**Notes on Debye temperature, bulk modulus, density and longitudinal speed of sound of crystals that contain sulfur**

Below are the Debye temperature, bulk modulus, density and longitudinal speed of sound for 7 crystals that contain sulfur. All values are my own calculations, done with LDA in SIESTA 5.4.2.

```
crystal          structure  elastic Debye temperature (K)  bulk modulus (GPa)  density (g/cm³)  longitudinal speed of sound (km/s)
CdHgSeS               P3m1                          149.5                  63             6.73                                3.41
MgCdHgS3              P3m1                          207.9                  66             5.06                                4.15
SrGeS3    cubic perovskite                          341.8                  71             3.96                                5.36
BaAg2S2              P-3m1                          225.2                  76             6.25                                4.12
HgS               wurtzite                          169.8                  82             7.97                                3.63
Cd3SeS2              P-3m1                          295.2                  88             6.65                                4.58
BaSnSO6              F-43m                          587.7                 152             5.81                                6.97
```

I get the highest density for HgS, at 7.97 g/cm³, and the lowest density for SrGeS3, at 3.96 g/cm³. Sorting by longitudinal speed of sound roughly reverses the order by density, since higher longitudinal speeds of sound tend to come with lower densities. I note HgS against CdHgSeS as an exception: the longitudinal speed of sound is 3.63 km/s vs. 3.41 km/s, so the longitudinal speed of sound of HgS is higher, while its density, 7.97 g/cm³, is higher than the 6.73 g/cm³ I get for CdHgSeS.